## Ionisation energy, electron affinity and minimum direct gap across films with (11-20) faces

Here we have 8 films with (11-20) faces, and the table gives their ionisation energy, electron affinity and minimum direct gap as we calculate them with PBE0@PBE in GPAW. The geometry comes from another method: we relax each crystal structure with PBEsol before computing anything else.

```
crystal         crystal structure   film  ionisation energy (eV)  electron affinity (eV)  minimum direct gap (eV)
MgZnO2(11-20)                P3m1  9.8 Å                   7.617                     3.0                      4.6
GaAlN2(11-20)                P3m1  9.4 Å                   7.090                     2.7                      4.3
LiGaS2(11-20)                P3m1  7.6 Å                   7.180                     3.3                      3.9
ZnCdSeS(11-20)                R3m  8.1 Å                   6.931                     3.5                      3.5
GaN(11-20)               wurtzite  4.8 Å                   6.837                     3.6                      3.3
BaAg2S2(11-20)              P-3m1  6.5 Å                   5.021                     2.1                      2.9
InAlN2(11-20)                P3m1  9.9 Å                   6.448                     3.7                      2.8
Li4PCl(11-20)                R-3m  6.3 Å                   4.849                     2.2                      2.7
```

When the ionisation energy goes up, the minimum direct gap mostly goes up with it. Compare LiGaS2(11-20) with GaAlN2(11-20). With 7.180 eV against 7.090 eV, LiGaS2(11-20) has the higher ionisation energy, yet its minimum direct gap of 3.9 eV comes out smaller than the 4.3 eV we find for GaAlN2(11-20). The 3 crystals that contain gallium have a mean ionisation energy of 7.036 eV, and the others have one of 6.173 eV. The ionisation energy runs from 4.849 eV for Li4PCl(11-20) up to 7.617 eV for MgZnO2(11-20).